The table lists the change in volume per atom and maximum gap near the Fermi level of 6 gallium-doped crystals that contain germanium. All values were calculated with LDA in GPAW.

| crystal | crystal structure | defect | change in volume (%) | max. gap near the Fermi level (eV) |
|---|---|---|---|---|
| Si2Ge | P3m1 | Ga-doped, cell of 24 atoms | 0.53 | 0.3 |
| SiGe | P3m1 | Ga-doped, cell of 36 atoms | 0.43 | 0.3 |
| Si4Ge5Sn | Cm | Ga-doped, cell of 30 atoms | 0.38 | 0.3 |
| Si5Ge3 | P-43m | Ga-doped, cell of 32 atoms | 0.38 | 0.3 |
| Si3Ge | P3m1 | Ga-doped, cell of 36 atoms | 0.34 | 0.2 |
| Si7Ge | P-43m | Ga-doped, cell of 32 atoms | 0.10 | 0.2 |

The change in volume per atom ranges from 0.10 % for Ga-doped Si7Ge to 0.53 % for Ga-doped Si2Ge. As a rule, a larger maximum gap near the Fermi level goes with a larger change in volume per atom in this table.